Effective hole mass and band gap for a set of crystals that contain germanium

This table covers 9 crystals that contain germanium. The columns give effective hole mass and band gap, calculated with RPBE using SIESTA.

| crystal | structure | hole mass (mₑ) | band gap (eV) |
|---|---|---|---|
| Sc2GeTe4 | Cccm | 0.5 | 0.40 |
| GeO2 | rutile | 1.4 | 0.48 |
| Si2GeSnO8 | Pmmm | 1.7 | 1.20 |
| HfSi2GeO8 | Immm | 1.6 | 1.74 |
| Li2ZnGe2O6 | P2 | 4.4 | 2.62 |
| Ti2GeO6 | C2 | 2.7 | 3.55 |
| SiGeO4 | P2_1 | 2.9 | 3.66 |
| SiGeO4 | C222_1 | 2.7 | 3.88 |
| Si2GeO6 | C2 | 3.2 | 4.26 |

The band gap ranges from 0.40 eV for Sc2GeTe4 to 4.26 eV for Si2GeO6. Sorting by the band gap roughly sorts the crystals by the effective hole mass as well, in the same direction. The tendency does not hold for SiGeO4 (C222_1) and Li2ZnGe2O6. SiGeO4 (C222_1) has a larger band gap (3.88 eV vs. 2.62 eV). Its effective hole mass is nonetheless smaller (2.7 mₑ vs. 4.4 mₑ).